Point defects in crystals that contain iodine: computed maximum gap near the Fermi level and change in volume per atom

For 10 point defects in crystals that contain iodine, the maximum gap near the Fermi level and change in volume per atom given here come from PBE+D3(BJ) calculations run in VASP.

```
crystal    crystal structure                      defect  max. gap near the Fermi level (eV)  change in volume (%)
Sb2SeSI2              Pmc2_1  Bi-doped, cell of 24 atoms                                 0.5                  1.71
Cd2PI                    R3m   S-doped, cell of 28 atoms                                 0.2                  0.83
TiPI                    P3m1   S-doped, cell of 27 atoms                                 0.6                  0.39
HgIBr                  P-4m2                    12.5% Te                                 0.4                 -0.13
BiIO                  P4/nmm  Sn-doped, cell of 24 atoms                                 0.8                 -0.73
MgI2               CdI2 type  Se-doped, cell of 27 atoms                                 3.1                 -0.74
CdHgI4                 P-4m2                    6.25% Te                                 1.1                 -1.48
CuI                     P3m1                    16.7% Te                                 0.8                 -1.85
LuIO                  P4/nmm   S-doped, cell of 24 atoms                                 3.1                 -1.88
MgCdI2Br2               Pmm2   S-doped, cell of 24 atoms                                 2.1                 -2.25
```

The changes in volume per atom span -2.25 % (S-doped MgCdI2Br2) to 1.71 % (Bi-doped Sb2SeSI2). Where the change in volume per atom is larger, the maximum gap near the Fermi level is mostly smaller. The tendency does not hold for Se-doped MgI2 and CuI with 16.7% Te. With a larger change in volume per atom (-0.74 % against -1.85 %), Se-doped MgI2 still has a larger maximum gap near the Fermi level (3.1 eV against 0.8 eV). CuI with 16.7% Te and S-doped LuIO have nearly the same change in volume per atom (-1.85 % and -1.88 %) but clearly different maximum gaps near the Fermi level (0.8 eV and 3.1 eV).